Table of calculated minimum direct gaps: crystals that contain silicon

The table reports minimum direct gaps for 12 crystals that contain silicon. These values were not measured but calculated, with PBEsol+D3(BJ) in VASP. The geometries used here had been obtained beforehand by relaxation with PBEsol. The mean atomic mass is not a result of the calculations but follows directly from the chemical formula.

```json
[
  {"crystal": "Si2GeN4", "structure": "P2_1/m", "mean atomic mass (u)": 26.4, "minimum direct gap (eV)": 3.770},
  {"crystal": "SiO2", "structure": "C222_1", "mean atomic mass (u)": 20.0, "minimum direct gap (eV)": 5.530},
  {"crystal": "Si4SnC5", "structure": "Cm", "mean atomic mass (u)": 29.1, "minimum direct gap (eV)": 1.270},
  {"crystal": "SiGeO4", "structure": "P321", "mean atomic mass (u)": 27.5, "minimum direct gap (eV)": 3.645},
  {"crystal": "Si5GeN8", "structure": "R-3m", "mean atomic mass (u)": 23.2, "minimum direct gap (eV)": 2.400},
  {"crystal": "Cs2SiSe3", "structure": "C2/m", "mean atomic mass (u)": 88.5, "minimum direct gap (eV)": 2.237},
  {"crystal": "Si5PbN8", "structure": "R-3m", "mean atomic mass (u)": 32.8, "minimum direct gap (eV)": 1.132},
  {"crystal": "Si3Ge3N8", "structure": "Pm", "mean atomic mass (u)": 29.6, "minimum direct gap (eV)": 3.328},
  {"crystal": "Si3N4", "structure": "P6_3/m", "mean atomic mass (u)": 20.0, "minimum direct gap (eV)": 4.345},
  {"crystal": "Si3Ge3N8", "structure": "C2", "mean atomic mass (u)": 29.6, "minimum direct gap (eV)": 3.046},
  {"crystal": "ZnSiN2", "structure": "R3m", "mean atomic mass (u)": 30.4, "minimum direct gap (eV)": 0.699},
  {"crystal": "ZnSiN2", "structure": "P3m1", "mean atomic mass (u)": 30.4, "minimum direct gap (eV)": 0.734}
]
```

The minimum direct gap is largest for SiO2 (5.530 eV) and smallest for ZnSiN2 (R3m) (0.699 eV). In most cases, the mean atomic mass is lower where the minimum direct gap is larger. An exception to this tendency is provided by Cs2SiSe3 and ZnSiN2 (R3m): Cs2SiSe3 has the larger minimum direct gap of the two (2.237 eV against 0.699 eV), yet its mean atomic mass (88.5 u) is higher than that of ZnSiN2 (R3m) (30.4 u).